Calculations with PET-MAD-S 1.6 in UPET gave the Young's modulus and bulk modulus of 11 crystals of four elements, which are listed in the table.

```
crystal	structure	Young's modulus (GPa)	bulk modulus (GPa)
LiCuHBr	R3m	32.00	31.4
Hf2Ti2SeS7	Cm	73.54	47.2
In4Sb2AsP	P222_1	59.70	50.6
GaTlAsP	Pmm2	79.54	60.6
Al2In2Se5S	C2	77.69	75.5
Be2InCuS4	I-42m	104.27	83.6
Hf2TiTaSi8	Pm	232.30	137.4
B4SbAsP2	Pmm2	287.03	142.3
Ti2NbWO8	Imm2	216.97	229.3
ZrHfTi3N5	Imm2	356.00	235.4
TiTa2CN2	Amm2	394.14	272.1
```

Where the Young's modulus was higher, the bulk modulus was mostly higher too. Hf2Ti2SeS7 and In4Sb2AsP did not fit this. The Young's modulus of Hf2Ti2SeS7 was higher (73.54 GPa against 59.70 GPa), but its bulk modulus, 47.2 GPa, was lower than the 50.6 GPa of In4Sb2AsP. Some of the crystals listed here exist only on paper. The calculations did not establish whether each of them can be made.